Below are the minimum direct gap and electron affinity of 6 sheets that contain sulfur. All values come from PBEsol calculations run in ABINIT 10.8.3.

| crystal | minimum direct gap (eV) | electron affinity (eV) |
|---|---|---|
| HfSnS4 | 1.0 | 6.3 |
| GeSnS4 | 1.1 | 5.5 |
| ZrS2 | 1.1 | 6.0 |
| VReS4 | 1.4 | 4.4 |
| GeS2 | 1.6 | 4.2 |
| SiS2 | 2.1 | 3.9 |

Among these crystals, SiS2 has the largest minimum direct gap (2.1 eV) and HfSnS4 the smallest (1.0 eV). Where the electron affinity is larger, the minimum direct gap is usually smaller.